**Calculated distance to the site's neighbours and change in volume per atom of point defects in crystals that contain germanium**

The table lists the distance to the site's neighbours and change in volume per atom of 14 point defects in crystals that contain germanium, calculated with PBE in the unnamed code.

| crystal | crystal structure | defect | mean distance to neighbours (Å) | change in volume (%) |
|---|---|---|---|---|
| SrGe2PbO6 | P4/mmm | Ca-doped, cell of 40 atoms | 2.687 | −0.393 |
| Si3Ge3Sn2 | Cm | Sb-doped, cell of 32 atoms | 2.682 | 0.592 |
| MgGeN2 | R3m | C-doped, cell of 64 atoms | 1.845 | 0.617 |
| GeSn | wurtzite | 25% P | 2.635 | −1.280 |
| SiGe | wurtzite | As-doped, cell of 48 atoms | 2.464 | 0.151 |
| SiGe3 | Cm | 5.56% Ga | 2.460 | −0.061 |
| Si3Ge2C | Cm | Al-doped, cell of 36 atoms | 2.021 | 0.148 |
| Li2GeO3 | Cmc2_1 | N-doped, cell of 36 atoms | 1.990 | 0.841 |
| Si4Ge5Sn | I-4m2 | Ga-doped, cell of 30 atoms | 2.471 | 0.570 |
| SiGe4Sn3 | P3m1 | 6.25% Sb | 2.796 | 1.904 |
| Si6GeSn | P-42m | In-doped, cell of 32 atoms | 2.582 | 1.385 |
| Ge3C | Cm | 5.56% Al | 1.986 | −1.050 |
| LaIrGe3 | I4mm | As-doped, cell of 25 atoms | 2.419 | 0.265 |
| Ge | diamond | 1.85% As | 2.551 | 0.916 |

The distance to the site's neighbours ranges from 1.845 Å for C-doped MgGeN2 to 2.796 Å for SiGe4Sn3 with 6.25% Sb. Across the table, the change in volume per atom varies without evident dependence on the distance to the site's neighbours.